For 9 crystals that contain gallium, the minimum optical phonon frequency, density and maximum zone-centre phonon frequency without LO shift were calculated with PET-OMAD-S in UPET and are given in the table.

```
crystal          min. optical phonon at Γ (cm⁻¹)  density (g/cm³)  max. phonon at Γ, no LO shift (cm⁻¹)
Ga4InBN6 (Cm)                             -308.5              6.1                                   940
Ga3In2B3N8 (Pm)                           -167.7              6.0                                   970
GaSb2P3 (I-4m2)                            -30.1              4.6                                   346
Ga5In2As7 (R3m)                             27.5              5.4                                   262
VGaGeC (R3m)                                42.6              5.6                                   603
Ga4SbP3 (R3m)                               45.4              4.7                                   360
GaSbAsP (R3m)                               49.7              4.6                                   341
TiVGa5 (Pmc2_1)                             73.7              6.9                                   279
AlGa (R-3m)                                 95.8              4.8                                   248
```

Of all entries, AlGa has the highest minimum optical phonon frequency (95.8 cm⁻¹) and Ga4InBN6 the lowest minimum optical phonon frequency (-308.5 cm⁻¹). In general, the minimum optical phonon frequency is lower where the maximum zone-centre phonon frequency without LO shift is higher. VGaGeC and GaSb2P3 are one exception to this tendency: VGaGeC has the higher maximum zone-centre phonon frequency without LO shift (603 cm⁻¹ against 346 cm⁻¹), yet its minimum optical phonon frequency is higher (42.6 cm⁻¹ against -30.1 cm⁻¹). For the 3 crystals that contain indium, the mean minimum optical phonon frequency is -149.6 cm⁻¹, against 46.2 cm⁻¹ for the rest. The phonon frequencies are tabulated with imaginary values written as negative numbers. A structure with an imaginary frequency is not stable in this form. The calculations say nothing about whether each crystal can actually be made. Several of them are hypothetical.